Using SIESTA with LDA, we computed maximum atomic spin moments for 9 crystals of space group P2/m that contain sulfur. The values follow. Prior to these runs, each structure was relaxed with PBE+D3(BJ). Unlike the other columns, the mean atomic mass follows from the formula alone.

| crystal | mean atomic mass (u) | max. spin moment of an atom (μB) |
|---|---|---|
| VBiS4 | 64.69 | 0.001 |
| VAlSe2S2 | 50.00 | 0.041 |
| Ti3VS8 | 37.59 | 0.362 |
| VSn3S8 | 55.30 | 0.692 |
| VSn3Se2S6 | 63.11 | 0.822 |
| HfVS4 | 59.61 | 0.926 |
| Zr3VS8 | 48.42 | 1.075 |
| Hf3VS8 | 70.24 | 1.095 |
| NbVSn2S8 | 53.15 | 1.280 |

Of all entries, NbVSn2S8 has the largest maximum atomic spin moment, at 1.280 μB, and VBiS4 the smallest, at 0.001 μB. Across these crystals, the maximum atomic spin moment says little about the mean atomic mass. Although Zr3VS8 and Hf3VS8 nearly match in maximum atomic spin moment (1.075 μB against 1.095 μB), their mean atomic masses are clearly apart, 48.42 u against 70.24 u.